**Crystals that contain selenium: net spin moment per atom and band gap**

For 19 crystals that contain selenium, the table gives the net spin moment per atom and band gap as calculated with r2SCAN in GPAW. We take the mean atomic mass from the formula, not from the calculations.

```
crystal             mean atomic mass (u)  net moment per atom (μB)  band gap (eV)
Cr4Se3S3 (R3)                      54.11                       0.0          0.459
KFeSe2 (C2/c)                      63.22                       0.0          1.094
Mn2TeSe (P4/mmm)                   79.11                       0.0          0.716
CoCu2PbSe4 (I-42m)                 88.64                       0.3          0.000
MnSe2O6 (P2_1/c)                   34.32                       0.3          2.224
Sc4MnZnSe8 (F-43m)                 66.57                       0.4          0.586
FeCo2Se4 (C2/m)                    69.94                       0.5          0.000
MnGeSb2TeSe4 (Cm)                  90.51                       0.6          0.000
CrGe2Se2S (Immm)                   64.54                       0.7          0.000
CrGe2Se3 (Immm)                    72.36                       0.7          0.000
CrGe2SeS2 (Immm)                   56.72                       0.7          0.000
Fe2Se3O9 (P6_3/m)                  35.19                       0.7          1.334
Li2CrSe2 (P-4m2)                   44.76                       0.8          0.000
Cs2MnSe2 (Ibam)                    95.74                       1.0          2.070
MnBeSe2 (P-4m2)                    55.47                       1.2          1.100
Mn2GaAgSe4 (I-42m)                 75.42                       1.2          0.807
Mn4Hg2TeSe5 (P3m1)                 95.28                       1.7          0.000
FeSe (rock salt)                   67.41                       2.0          0.000
MnSe (wurtzite)                    66.95                       2.5          0.854
```

Sorting by net spin moment per atom does not bring the mean atomic mass values into any clear order.